### Table of point defects in crystals that contain titanium with distance to the site's neighbours, change in volume per atom and density of states near the Fermi level

The table lists 9 point defects in crystals that contain titanium. For each crystal it gives the distance to the site's neighbours, change in volume per atom and density of states near the Fermi level. All values were calculated with PBEsol in VASP 6.6.1.

| crystal | crystal structure | defect | mean distance to neighbours (Å) | change in volume (%) | DOS within 0.4 eV of the Fermi level (states/eV per atom) |
|---|---|---|---|---|---|
| Hf3Ti2N5 | R-3m | 25% Sn | 2.9807 | 9.6 | 0.29 |
| LiTiO2 | R-3m | Zn-doped, cell of 28 atoms | 2.0952 | 1.3 | 0.36 |
| Ti3Nb2CN4 | C2/m | 11.1% Hf | 2.1854 | 1.4 | 0.39 |
| Zr2Ti3N5 | I4/mmm | 20% C | 2.2283 | 1.7 | 0.38 |
| LaTi2BiO6 | R32 | N-doped, cell of 30 atoms | 1.9456 | 0.1 | 0.42 |
| Zr2Hf2TiN5 | R-3m | 20% B | 2.3322 | 4.0 | 0.41 |
| Ti3CrN4 | Pm-3m | Mo-doped, cell of 32 atoms | 2.1598 | 1.0 | 0.44 |
| TiAg | P4/nmm | 25% In | 2.9329 | 3.2 | 0.66 |
| TiC | rock salt | P-doped, cell of 32 atoms | 2.2896 | 3.1 | 0.19 |

The change in volume per atom mostly grows with the distance to the site's neighbours. A few crystals may break this pattern. An exception: Mo-doped Ti3CrN4 has a distance to the site's neighbours of 2.1598 Å, above the 2.0952 Å of Zn-doped LiTiO2. Its change in volume per atom, 1.0 %, is smaller than the 1.3 % of Zn-doped LiTiO2. Hf3Ti2N5 with 25% Sn has the largest distance to the site's neighbours in the table, at 2.9807 Å. N-doped LaTi2BiO6 has the smallest, at 1.9456 Å.